Scope: 11 crystals of space group P-3m1. Quantities: density and effective electron mass. Method: r2SCAN, run in VASP. Unlike the other columns, the mean atomic mass is fixed by the formula alone.

```
crystal     density (g/cm³)  mean atomic mass (u)  electron mass (mₑ)
NaIrS2                 6.46                  69.8                0.41
Ba2SrTi3O9             5.75                  43.3                0.63
CdPb2Te3               7.74                 151.6                0.18
K3MgCd2F9              3.89                  35.8                0.53
LaBiO3                 8.28                  79.2                0.86
ZrPb2O6                9.15                  66.8                0.20
MgHfIn2O6              6.95                  52.8                0.34
ScBiO3                 7.56                  60.4                0.56
Sc2BN3                 4.18                  23.8                0.35
YBiO3                  7.93                  69.2                0.57
Zr2HfO6                7.75                  50.8                0.94
```

The effective electron mass is largest for Zr2HfO6, at 0.94 mₑ, and smallest for CdPb2Te3, at 0.18 mₑ. The effective electron mass does not follow the mean atomic mass in any clear way here. Series with one element exchanged down a group: ScBiO3 0.56 mₑ, YBiO3 0.57 mₑ, LaBiO3 0.86 mₑ. The effective electron mass rises at each step. Averaged over the 7 crystals that contain oxygen, the effective electron mass is 0.59 mₑ. Over the remaining crystals it is 0.37 mₑ.

Some of these crystals exist only on paper, and calculations of this kind do not show which ones can be made.